On the refractive index, lattice parameter c and volume per atom of crystals of space group R-3c that contain oxygen

We calculated the refractive index, lattice parameter c and volume per atom of 7 crystals of space group R-3c that contain oxygen with r2SCAN in the unnamed plane-wave code. The table reports the results.

```
crystal,long-wavelength refractive index,c (Å),volume per atom (Å³)
ScAlO3,2.1,12.4526,9.416
LuBO3,1.8,16.1550,11.265
LaAlO3,2.1,13.1099,10.906
LuAlO3,2.0,12.5220,9.869
In2O3,2.1,14.5619,12.752
ScBO3,1.9,15.3013,10.019
Al2O3,1.7,12.9950,8.496
```

Of all crystals in the table, In2O3 has the largest volume per atom, at 12.752 Å³. The smallest volume per atom belongs to Al2O3, at 8.496 Å³. The lattice parameter c and the volume per atom mostly rise together in this table.

One exception is LuBO3. Its lattice parameter c of 16.1550 Å exceeds the 14.5619 Å of In2O3, but its volume per atom (11.265 Å³) is smaller than that of In2O3 (12.752 Å³). Averaged over the 4 crystals that contain aluminium, the volume per atom is 9.672 Å³. For the remaining crystals the mean is 11.345 Å³. LaAlO3 and Al2O3 match closely in lattice parameter c, at 13.1099 Å and 12.9950 Å respectively. Their volumes per atom, 10.906 Å³ and 8.496 Å³, do not.